Take 9 crystals that contain cobalt. Their density and mean nearest-neighbour distance were worked out with SevenNet-0 in SevenNet, and that is what the table shows.

| crystal | density (g/cm³) | mean nearest-neighbour distance (Å) |
|---|---|---|
| K2CoF4 (I4/mmm) | 3.2 | 2.22 |
| CoP3 (Im-3) | 4.4 | 2.22 |
| ZrCo2Si6 (I4/mmm) | 4.6 | 2.37 |
| CoNiRuGe6 (P3m1) | 7.5 | 2.47 |
| MnFe2CoNi8 (C2/m) | 8.6 | 2.48 |
| TiNbCo4 (F-43m) | 8.3 | 2.50 |
| FeCoNiPt (P2/m) | 12.4 | 2.55 |
| V4Co3Ni5Sn4 (P-43m) | 8.7 | 2.60 |
| In6Co2CuAu3 (P2/m) | 9.7 | 2.74 |

Looking across the table, a higher density tends to come with a larger mean nearest-neighbour distance. An exception is MnFe2CoNi8: its density is higher than that of TiNbCo4 (8.6 g/cm³ against 8.3 g/cm³), yet its mean nearest-neighbour distance is smaller (2.48 Å against 2.50 Å).